Computed defect formation energy and maximum shift of a host atom across barium vacancies

Here we look at 10 barium vacancies. Their defect formation energy and maximum shift of a host atom were calculated in SevenNet 0.13.0 with SevenNet-l3i5, and the table below shows the results.

| crystal | crystal structure | defect | defect formation energy (eV) | max. shift of a host atom (Å) |
|---|---|---|---|---|
| BaMg2Bi2 | P-3m1 | Ba vacancy, +1.5% biaxial strain in the (0001) plane, cell of 29 atoms | 2.6 | 0.057 |
| BaInAuAs2 | P3m1 | Ba vacancy, cell of 29 atoms | 3.2 | 0.117 |
| BaS2 | C2/c | Ba vacancy, cell of 23 atoms | 4.8 | 0.176 |
| BaO | rock salt | Ba vacancy, cell of 31 atoms | 5.4 | 0.200 |
| Ba2ScTaO6 | P4/mmm | Ba vacancy, cell of 29 atoms | 7.6 | 0.117 |
| Ba2HfTiO6 | Fm-3m | Ba vacancy, cell of 39 atoms | 7.9 | 0.090 |
| BaY2O4 | spinel | Ba vacancy, cell of 27 atoms | 8.1 | 0.067 |
| Ba2SrTi3O9 | P4mm | Ba vacancy (site 2 of 2), cell of 29 atoms | 8.3 | 0.170 |
| Ba2TiSnO6 | Amm2 | Ba vacancy, cell of 29 atoms | 8.3 | 0.113 |
| Ba3MgNb2O9 | P-3m1 | Ba vacancy (site 1 of 2), cell of 29 atoms | 8.5 | 0.089 |

The defect formation energy is highest for the Ba vacancy in Ba3MgNb2O9, at 8.5 eV, and lowest for the Ba vacancy in BaMg2Bi2, at 2.6 eV. The maximum shift of a host atom and the defect formation energy do not appear to be related in any clear way for these crystals. The 7 crystals that contain oxygen have a mean defect formation energy of 7.7 eV, while the others average 3.5 eV.